### Calculated maximum gap near the Fermi level, distance to the site's neighbours and change in volume per atom of point defects in crystals that contain scandium

Calculations with r2SCAN in VASP yield the maximum gap near the Fermi level, distance to the site's neighbours and change in volume per atom of 6 point defects in crystals that contain scandium, which the table collects.

| crystal | crystal structure | defect | max. gap near the Fermi level (eV) | mean distance to neighbours (Å) | change in volume (%) |
|---|---|---|---|---|---|
| ScZnInO4 | R3m | Al-doped, cell of 28 atoms | 2.487 | 1.8215 | -0.181 |
| ScAl2Ga3N6 | Cm | 16.7% C | 1.934 | 2.0604 | 2.043 |
| Sc2AlIn3N6 | Pm | Si-doped, cell of 24 atoms | 2.232 | 2.1642 | -0.185 |
| Sc3Al2N5 | R-3m | C-doped, cell of 40 atoms | 0.674 | 2.1681 | 0.696 |
| ScGa5N6 | R3 | O-doped, cell of 24 atoms | 2.163 | 2.0423 | 1.790 |
| ScPtSb | half-Heusler | Ca-doped, cell of 48 atoms | 0.756 | 2.8866 | 0.777 |

In most cases, where the maximum gap near the Fermi level is larger, the distance to the site's neighbours is smaller. Si-doped Sc2AlIn3N6 and ScAl2Ga3N6 with 16.7% C go against this tendency: Si-doped Sc2AlIn3N6 has the larger maximum gap near the Fermi level of the two (2.232 eV against 1.934 eV), yet its distance to the site's neighbours, 2.1642 Å, is larger than that of ScAl2Ga3N6 with 16.7% C, 2.0604 Å. Of the crystals in the table, Al-doped ScZnInO4 has the largest maximum gap near the Fermi level, 2.487 eV, and C-doped Sc3Al2N5 the smallest maximum gap near the Fermi level, 0.674 eV.